## Minimum direct gap and mean nearest-neighbour distance of crystals that contain mercury

The table lists the minimum direct gap and mean nearest-neighbour distance of 19 crystals that contain mercury, calculated with r2SCAN in VASP.

```
crystal                    minimum direct gap (eV)  mean nearest-neighbour distance (Å)
Zn2HgTe2Se (P3m1)                             0.19                               2.6220
Cd5HgTe3Se3 (Cm)                              0.31                               2.7048
HgPt3O6 (Cmmm)                                0.33                               2.0429
Zn2CdHg3Te6 (Cm)                              0.42                               2.7310
Hg2Pb3Se5 (C2/m)                              0.48                               2.9270
Cd3HgSe4 (Pm)                                 0.57                               2.6601
MgHgTe2 (R3m)                                 0.60                               2.8117
CdHgS2 (Pmn2_1)                               0.62                               2.5532
Hg2GeSe4 (I-4)                                0.80                               2.4710
HgTe (P3_221)                                 1.06                               2.7158
Mg2HgTe2S (P3m1)                              1.07                               2.6710
AlInHgTe2S2 (C2)                              1.17                               2.4569
Li2HgSnSe3S (Cm)                              1.34                               2.4833
Al2HgTe4 (I-4)                                1.53                               2.6677
Zn2Hg2PbS5 (Imm2)                             1.55                               2.4429
Li2HgI4 (I-4)                                 2.47                               2.7769
Na2HgI4 (I-4)                                 2.65                               2.9074
Hg2ICl (I4mm)                                 2.83                               2.5613
CsHgF3 (cubic perovskite)                     3.33                               2.4889
```

Sorting by mean nearest-neighbour distance leaves the minimum direct gap without any clear pattern.